# Computed maximum atomic spin moment and gap between filled and empty levels, point defects in crystals that contain silicon

Below are the maximum atomic spin moment and gap between filled and empty levels for 17 point defects in crystals that contain silicon. All values are my own calculations, done with PBEsol in VASP. Before these calculations I had relaxed all crystal structures with PBE.

<table>
<tr><th>crystal</th><th>crystal structure</th><th>defect</th><th>max. spin moment of an atom (μB)</th><th>gap between filled and empty levels (eV)</th></tr>
<tr><td>Ti2Si3C5</td><td>P3m1</td><td>Ta-doped, cell of 30 atoms</td><td>0.149</td><td>0.000</td></tr>
<tr><td>SiSnC2</td><td>P3m1</td><td>16.7% Bi</td><td>0.365</td><td>0.083</td></tr>
<tr><td>Hf2SiSnO8</td><td>I-4m2</td><td>B-doped, cell of 48 atoms</td><td>0.105</td><td>0.000</td></tr>
<tr><td>SiO2</td><td>C2</td><td>Ag-doped, cell of 24 atoms</td><td>0.157</td><td>0.112</td></tr>
<tr><td>Si2N2O</td><td>Cmc2_1</td><td>Ge-doped, cell of 40 atoms</td><td>0.347</td><td>0.830</td></tr>
<tr><td>ZrHfSi2O8</td><td>I-4</td><td>Si vacancy (site 1 of 2), cell of 23 atoms</td><td>0.590</td><td>0.398</td></tr>
<tr><td>Si3Ge3N8</td><td>C2</td><td>6.25% O</td><td>0.319</td><td>0.081</td></tr>
<tr><td>HfSi2SnO8</td><td>I-4m2</td><td>Sb-doped, cell of 48 atoms</td><td>0.268</td><td>0.000</td></tr>
<tr><td>SiGe3O8</td><td>P2/m</td><td>12.5% N</td><td>0.550</td><td>0.347</td></tr>
<tr><td>Si5GeN8</td><td>I-4</td><td>O-doped, cell of 28 atoms</td><td>0.324</td><td>0.062</td></tr>
<tr><td>Si3N4</td><td>I-43d</td><td>N interstitial, cell of 29 atoms</td><td>0.302</td><td>0.380</td></tr>
<tr><td>WSiO4</td><td>I-4m2</td><td>Sb-doped, cell of 24 atoms</td><td>0.616</td><td>0.199</td></tr>
<tr><td>SiGeO4</td><td>C222_1</td><td>F interstitial, cell of 25 atoms</td><td>0.456</td><td>0.376</td></tr>
<tr><td>MgSiO3</td><td>R32</td><td>Mg vacancy, cell of 39 atoms</td><td>0.304</td><td>0.053</td></tr>
<tr><td>Si3GeO8</td><td>Immm</td><td>Sb-doped, cell of 48 atoms</td><td>0.287</td><td>0.000</td></tr>
<tr><td>TiSiO4</td><td>P2</td><td>Ti vacancy (site 2 of 3), cell of 35 atoms</td><td>0.396</td><td>0.164</td></tr>
<tr><td>Si3Ge</td><td>P3m1</td><td>Ge interstitial, cell of 37 atoms</td><td>0.000</td><td>0.000</td></tr>
</table>

As a rule in this table, a larger gap between filled and empty levels goes together with a larger maximum atomic spin moment. An exception is Ge-doped Si2N2O: its gap between filled and empty levels is larger than that of Sb-doped WSiO4 (0.830 eV against 0.199 eV), yet its maximum atomic spin moment is smaller (0.347 μB against 0.616 μB). The maximum atomic spin moment ranges from 0.000 μB for the Ge interstitial in Si3Ge to 0.616 μB for Sb-doped WSiO4.